For 13 point defects in crystals that contain silicon, the following table gives the defect formation energy, outward shift of the neighbours and maximum gap near the Fermi level as calculated with LDA in the unnamed plane-wave code.

```json
[
  {"crystal": "Li2SiO3", "crystal structure": "Cmc2_1", "defect": "Li-on-Si antisite, cell of 48 atoms", "defect formation energy (eV)": 10.59, "mean outward shift of neighbours (Å)": 0.171, "max. gap near the Fermi level (eV)": 4.5},
  {"crystal": "MgSiO3", "crystal structure": "R-3", "defect": "O vacancy, cell of 39 atoms", "defect formation energy (eV)": 7.14, "mean outward shift of neighbours (Å)": -0.057, "max. gap near the Fermi level (eV)": 3.9},
  {"crystal": "SiO2", "crystal structure": "P4_2/mnm", "defect": "O vacancy, cell of 23 atoms", "defect formation energy (eV)": 2.36, "mean outward shift of neighbours (Å)": -0.051, "max. gap near the Fermi level (eV)": 3.8},
  {"crystal": "SiGe2SnO8", "crystal structure": "C2/m", "defect": "O vacancy (next to 2 Ge and 1 Sn), cell of 35 atoms", "defect formation energy (eV)": 4.48, "mean outward shift of neighbours (Å)": -0.129, "max. gap near the Fermi level (eV)": 2.5},
  {"crystal": "Hf2SiSnO8", "crystal structure": "I-4m2", "defect": "Hf vacancy (8-fold site), cell of 23 atoms", "defect formation energy (eV)": 18.72, "mean outward shift of neighbours (Å)": 0.272, "max. gap near the Fermi level (eV)": 2.2},
  {"crystal": "SiSn3C4", "crystal structure": "P-43m", "defect": "Sn-on-Si antisite, cell of 32 atoms", "defect formation energy (eV)": 1.82, "mean outward shift of neighbours (Å)": 0.227, "max. gap near the Fermi level (eV)": 1.6},
  {"crystal": "Si3Ge3N8", "crystal structure": "Imm2", "defect": "N vacancy (site 2 of 4), cell of 27 atoms", "defect formation energy (eV)": 3.60, "mean outward shift of neighbours (Å)": 0.005, "max. gap near the Fermi level (eV)": 1.4},
  {"crystal": "Si5GeN8", "crystal structure": "I-4", "defect": "N vacancy (next to 1 Ge and 2 Si), cell of 27 atoms", "defect formation energy (eV)": 4.68, "mean outward shift of neighbours (Å)": -0.093, "max. gap near the Fermi level (eV)": 1.4},
  {"crystal": "Si3SnC4", "crystal structure": "P-43m", "defect": "Si-on-C antisite, cell of 64 atoms", "defect formation energy (eV)": 2.93, "mean outward shift of neighbours (Å)": 0.254, "max. gap near the Fermi level (eV)": 1.0},
  {"crystal": "HfSi2GeSn2N8", "crystal structure": "Pm", "defect": "N vacancy (site 1 of 8), cell of 27 atoms", "defect formation energy (eV)": 1.59, "mean outward shift of neighbours (Å)": -0.165, "max. gap near the Fermi level (eV)": 0.9},
  {"crystal": "Si7SnC8", "crystal structure": "F-43m", "defect": "C vacancy (next to 3 Si and 1 Sn), cell of 31 atoms", "defect formation energy (eV)": 2.17, "mean outward shift of neighbours (Å)": -0.027, "max. gap near the Fermi level (eV)": 0.7},
  {"crystal": "Si2Ge", "crystal structure": "Cm", "defect": "Ge-on-Si antisite (site 2 of 8), cell of 24 atoms", "defect formation energy (eV)": -0.03, "mean outward shift of neighbours (Å)": 0.028, "max. gap near the Fermi level (eV)": 0.4},
  {"crystal": "Si7Ge8Sn", "crystal structure": "F-43m", "defect": "Ge-on-Si antisite (site 1 of 2), cell of 32 atoms", "defect formation energy (eV)": -0.02, "mean outward shift of neighbours (Å)": 0.037, "max. gap near the Fermi level (eV)": 0.3}
]
```

- A higher defect formation energy mostly goes with a larger maximum gap near the Fermi level here, although the trend is not strict.
- The N vacancy in Si5GeN8 goes against this: its defect formation energy is higher than that of the O vacancy in SiO2 (4.68 eV against 2.36 eV), yet its maximum gap near the Fermi level is smaller (1.4 eV against 3.8 eV).
- Comparing the Si-on-C antisite in Si3SnC4 with the Sn-on-Si antisite in SiSn3C4 gives a further exception. Although the Si-on-C antisite in Si3SnC4 has the higher defect formation energy of the two (2.93 eV versus 1.82 eV), its maximum gap near the Fermi level is smaller: 1.0 eV for the Si-on-C antisite in Si3SnC4 and 1.6 eV for the Sn-on-Si antisite in SiSn3C4.
- If we split the table, the 5 crystals that contain oxygen come to a mean maximum gap near the Fermi level of 3.4 eV, against 1.0 eV for all others.
- The maximum gap near the Fermi level ranges from 0.3 eV for the Ge-on-Si antisite in Si7Ge8Sn up to 4.5 eV for the Li-on-Si antisite in Li2SiO3.

These are neutral defects. The energies listed are for atoms exchanged with the pure elements.